Here are 7 crystals that contain vanadium. The mean nearest-neighbour distance and basal-plane lattice thermal conductivity at 300 K in each row come from PBEsol calculations run in the unnamed code.

<table>
<tr><th>crystal</th><th>structure</th><th>mean nearest-neighbour distance (Å)</th><th>basal-plane lattice thermal conductivity at 300 K (W/(m K))</th></tr>
<tr><td>YVO4</td><td>I4_1/amd</td><td>1.804</td><td>7.54</td></tr>
<tr><td>YVO4</td><td>I4_1/a</td><td>1.825</td><td>6.95</td></tr>
<tr><td>LaVO4</td><td>I4_1/amd</td><td>1.835</td><td>6.74</td></tr>
<tr><td>LuVO4</td><td>I4_1/a</td><td>1.819</td><td>5.85</td></tr>
<tr><td>ScVO4</td><td>I4_1/a</td><td>1.803</td><td>5.34</td></tr>
<tr><td>ScVO4</td><td>I4_1/amd</td><td>1.772</td><td>3.77</td></tr>
<tr><td>BiVO4</td><td>I4_1/amd</td><td>1.825</td><td>2.00</td></tr>
</table>

The basal-plane lattice thermal conductivity at 300 K ranges from 2.00 W/(m K) for BiVO4 up to 7.54 W/(m K) for YVO4 (I4_1/amd). Between the mean nearest-neighbour distance and the basal-plane lattice thermal conductivity at 300 K there is no clear pattern here. The basal-plane lattice thermal conductivity at 300 K does not change monotonically down the group: ScVO4 (I4_1/amd) 3.77 W/(m K), YVO4 (I4_1/amd) 7.54 W/(m K), LaVO4 6.74 W/(m K).